Calculated values of band gap, lattice parameter a and density for 8 crystals of space group P-62m follow. Method: GFN1-xTB. Program: tblite. The formula, not the calculation, gives the mean atomic mass.

```
crystal,mean atomic mass (u),band gap (eV),a (Å),density (g/cm³)
B6PN5,13.82,1.11,4.5672,2.328
B6AsN5,17.48,0.67,4.6173,2.969
B6P5N,19.48,0.49,5.3967,2.091
B6SbN5,21.39,0.27,4.7319,3.479
TiO,31.93,0.00,4.9064,5.255
InB5P6,29.56,0.00,5.9439,2.832
Ge5C,62.53,0.00,6.6443,5.261
ScB5P6,23.74,0.00,5.8866,2.557
```

A larger band gap tends to go with a smaller lattice parameter a. Against this, B6P5N has a larger band gap than B6SbN5 (0.49 eV against 0.27 eV) but a larger lattice parameter a (5.3967 Å against 4.7319 Å). Of the crystals, 4 contain nitrogen. Their mean lattice parameter a is 4.8283 Å, against 5.8453 Å for the rest. Series with one element going down a group: B6PN5 4.5672 Å, B6AsN5 4.6173 Å, B6SbN5 4.7319 Å. The lattice parameter a rises throughout.